**Elastic constant C11 and Debye temperature of crystals of three elements**

The elastic constant C11 and Debye temperature shown for these 11 crystals of three elements come from PBEsol calculations run in the unnamed code.

```
crystal    structure  C11 (GPa)  elastic Debye temperature (K)
Ti3Al3C5    P6_3/mmc        432                         924.70
TaVC2          P-3m1        512                         638.09
ZrCoGe2       P4/nmm        240                         438.67
Ti3In3Ir2      P-62m        256                         344.02
In5As2P3       I-4m2        108                         268.43
K6MnCl8        Fm-3m         38                         229.94
InCuSe2        P-4m2        101                         228.25
In2SbAs        P-4m2         83                         209.85
Ba3GaO         Pm-3m         62                         192.37
La2CuAg       P4/mmm         82                         175.95
Hg6Se5S           R3         72                         146.46
```

- The highest elastic constant C11 is found for TaVC2 and the lowest for K6MnCl8, with 512 GPa and 38 GPa.
- The elastic constant C11 and the Debye temperature mostly rise together across the table.
- Compared with K6MnCl8, La2CuAg has the higher elastic constant C11 (82 GPa against 38 GPa) and still the lower Debye temperature (175.95 K against 229.94 K).